Table of lattice parameter c and entropy at 298 K for crystals of space group Cc

The following table gives lattice parameter c and entropy at 298 K for 6 crystals of space group Cc. The values were obtained with PBEsol, as implemented in VASP 6.6.1. Only the chemical formula is needed for the mean atomic mass, so it is not a result of the calculations.

<table>
<tr><th>crystal</th><th>mean atomic mass (u)</th><th>c (Å)</th><th>entropy at 298 K (J/(K·mol of atoms))</th></tr>
<tr><td>Al2S3</td><td>30.0</td><td>6.97</td><td>24.2</td></tr>
<tr><td>Ga2S3</td><td>47.1</td><td>7.00</td><td>28.8</td></tr>
<tr><td>In2S3</td><td>65.2</td><td>7.35</td><td>33.5</td></tr>
<tr><td>GeO2</td><td>34.9</td><td>8.54</td><td>21.4</td></tr>
<tr><td>SiS2</td><td>30.7</td><td>9.66</td><td>24.8</td></tr>
<tr><td>SiSe2</td><td>62.0</td><td>10.17</td><td>33.9</td></tr>
</table>

- The entropy at 298 K ranges from 21.4 J/(K·mol of atoms) for GeO2 to 33.9 J/(K·mol of atoms) for SiSe2.
- The mean atomic mass and the entropy at 298 K tend to rise together: a higher mean atomic mass usually comes with a higher entropy at 298 K.
- In2S3 does not follow this tendency: its mean atomic mass is higher than that of SiSe2 (65.2 u compared with 62.0 u), yet its entropy at 298 K is lower (33.5 J/(K·mol of atoms) compared with 33.9 J/(K·mol of atoms)).
- Along Al2S3 24.2 J/(K·mol of atoms), Ga2S3 28.8 J/(K·mol of atoms), In2S3 33.5 J/(K·mol of atoms), where a single element moves down its group, the entropy at 298 K grows at each step.